For 9 crystals that contain zinc, the band gaps were calculated with rev-vdW-DF2, using CP2K. The results are collected in the following table. The calculations started from structures that had already been relaxed with PBE+D3(BJ). No calculation was needed for the mean atomic mass, which was obtained from the formula of each crystal.

```
crystal           band gap (eV)  mean atomic mass (u)
ZnPS3 (C2/m)              1.917                 38.51
CaZnSn2O4 (P4mm)          1.574                 50.86
Mg2ZnSi3N6 (Cm)           1.316                 23.52
ZnCdSn2O4 (P4mm)          1.096                 59.90
MgZn2Si3N6 (Cm)           1.020                 26.95
Zn2PI (R3m)               0.795                 72.16
ZnSnSe2 (R3m)             0.410                 85.51
ZnCuSn2O4 (P4mm)          0.000                 53.79
ZnSnTe2 (P-6m2)           0.000                109.82
```

The mean band gap was 0.616 eV for the 5 crystals that contain tin and 1.262 eV for the others. In most cases, a crystal with a larger band gap than another had a lower mean atomic mass. One exception was ZnPS3: its band gap was larger than that of Mg2ZnSi3N6 (1.917 eV against 1.316 eV), yet its mean atomic mass, 38.51 u, was higher than the 23.52 u of Mg2ZnSi3N6.

Whether every one of these crystals could be made was not settled by such calculations. Some were known only on paper.